Calculated band gap, electron affinity and ionisation energy of films that contain indium

Calculations with r2SCAN in the unnamed code provided the band gap, electron affinity and ionisation energy for the 7 films that contain indium in the following table. All calculations use structures relaxed beforehand with PBEsol.

| crystal | crystal structure | film | band gap (eV) | electron affinity (eV) | ionisation energy (eV) |
|---|---|---|---|---|---|
| MgGaInO4(11-20) | R3m | 8.4 Å | 2.4 | 3.9 | 6.2 |
| Al2InAsP2(11-20) | P3m1 | 4.0 Å | 2.3 | 3.6 | 5.9 |
| ScZnInO4(11-20) | R3m | 5.1 Å | 2.2 | 3.4 | 5.6 |
| GaIn3N4(11-20) | R3m | 6.9 Å | 0.9 | 4.6 | 5.5 |
| AlGaIn2As4(010) | Cm | 4.2 Å | 1.9 | 3.6 | 5.5 |
| In2AsP(11-20) | R3m | 10.6 Å | 1.2 | 4.0 | 5.2 |
| Ga3In2As5(100) | I-4m2 | 8.2 Å | 1.2 | 3.9 | 5.1 |

- At 6.2 eV, the ionisation energy of MgGaInO4(11-20) is the highest in the table, while Ga3In2As5(100) has the lowest, 5.1 eV.
- Where the band gap is larger, the ionisation energy is in most cases higher too.
- For In2AsP(11-20) and GaIn3N4(11-20), the tendency is reversed. Although In2AsP(11-20) has the larger band gap (1.2 eV against 0.9 eV), its ionisation energy of 5.2 eV is lower than that of GaIn3N4(11-20), 5.5 eV.
- Split by whether they contain arsenic, the crystals give mean values of ionisation energy of 5.4 eV for the 4 that do and 5.8 eV for those that do not.